Calculated band gaps of crystals that contain lithium

For 11 crystals that contain lithium, the band gaps given below were obtained from SCAN calculations carried out in GPAW 26.7.0. All values refer to crystal structures that had been relaxed with PBEsol in an earlier step. The mean atomic mass is included for reference. It is derived from the formula rather than from the calculations.

```
crystal	band gap (eV)	mean atomic mass (u)
Na2Li2VInO6 (Cm)	2.87	27
Li4ZnCdCl8 (F-43m)	4.61	35
LiPt3 (Cu3Au type)	0.00	148
Li5BrCl4 (Immm)	6.57	26
NaLiTa2O6 (R3)	3.79	49
LiInSe2 (P3m1)	0.57	70
LiGa3 (Cu3Au type)	0.00	54
Li2ZnCl4 (spinel)	4.98	32
LiNbO3 (R3c)	4.01	30
Li2CuI3 (P-3m1)	2.02	76
LiInAg2 (Heusler)	0.00	84
```

- Averaged over the 3 crystals that contain chlorine, the band gap is 5.39 eV. For the remaining crystals the mean is 1.66 eV.
- Band gap and mean atomic mass are negatively correlated in this set: crystals whose band gap is larger mostly have a lower mean atomic mass.
- Compared with Na2Li2VInO6, Li4ZnCdCl8 combines a larger band gap (4.61 eV versus 2.87 eV) with a higher mean atomic mass (35 u versus 27 u), contrary to the tendency stated above.